Below, the volume per atom, effective hole mass and band gap are listed for 7 crystals that contain tellurium. These values were obtained from calculations with PBE+D3(BJ) in VASP.

| crystal | structure | volume per atom (Å³) | hole mass (mₑ) | band gap (eV) |
|---|---|---|---|---|
| Sb3AsTe5S | R3m | 28.84 | 0.15 | 0.303 |
| W2Mo2TeS7 | P3m1 | 18.09 | 0.98 | 0.338 |
| WMo3TeS7 | P3m1 | 18.06 | 1.09 | 0.391 |
| ScBi2SbTe6 | R3m | 31.87 | 0.12 | 0.454 |
| HgPbTeSe | P6_3mc | 35.22 | 0.53 | 0.502 |
| Mo2TeSeS2 | Cm | 19.32 | 0.84 | 0.518 |
| ScSbTe2Se | P2_1/m | 28.76 | 0.36 | 0.625 |

The band gap is largest for ScSbTe2Se (0.625 eV) and smallest for Sb3AsTe5S (0.303 eV). In this table, the band gap does not follow the volume per atom in any clear way.

The band gaps given here were obtained with PBE+D3(BJ), which usually gives smaller values than measurement. Whether all of these crystals can actually be made is not shown by such calculations, and some exist only on paper.